**Calculated substitution energy and distance to the site's neighbours of point defects in crystals that contain gallium**

The table lists the substitution energy and distance to the site's neighbours of 15 point defects in crystals that contain gallium, calculated with PBE in VASP.

```
crystal     crystal structure                      defect  substitution energy (eV)  mean distance to neighbours (Å)
Al2GaInN4                P3m1  Mg-doped, cell of 32 atoms                    -0.934                            2.042
ScAlGa2O6                  R3  Mg-doped, cell of 40 atoms                     0.233                            2.089
Al2GaInO6                  R3   W-doped, cell of 40 atoms                     2.186                            2.127
AlGaO3                    R3c  In-doped, cell of 40 atoms                     1.259                            2.163
Al3Ga2InN6                 Cm  Pb-doped, cell of 24 atoms                     4.399                            2.227
Al2GaN3                  P3m1   S-doped, cell of 48 atoms                     3.589                            2.269
Ga4PN3                   P3m1  Si-doped, cell of 32 atoms                     1.141                            2.323
Li4Ga2PdPt                R3m  Si-doped, cell of 32 atoms                    -0.149                            2.548
Al2GaInP4               P-42m  Sn-doped, cell of 32 atoms                     1.283                            2.549
Ga4P3N                  P-43m  Se-doped, cell of 32 atoms                    -1.395                            2.607
GaIn2Sb2As               P3m1  Al-doped, cell of 24 atoms                    -0.117                            2.611
GaAl3As4                 P2/m  Si-doped, cell of 32 atoms                     0.825                            2.611
GaInCu2Se4                I-4  Hg-doped, cell of 32 atoms                     1.231                            2.677
GaPt6Sn                P4/mmm  As-doped, cell of 32 atoms                     1.243                            2.836
Li4GaAu2Pb                R3m  Sn-doped, cell of 32 atoms                    -0.490                            3.002
```

- The substitution energy of Pb-doped Al3Ga2InN6, 4.399 eV, is the highest in the table, and that of Se-doped Ga4P3N, -1.395 eV, is the lowest.
- The values of distance to the site's neighbours and substitution energy in the table appear unrelated.
- Averaged over the 8 crystals that contain aluminium, the substitution energy is 1.605 eV, against 0.209 eV for the rest.

The defects carry no charge, and their energies assume exchange of atoms with the pure elements.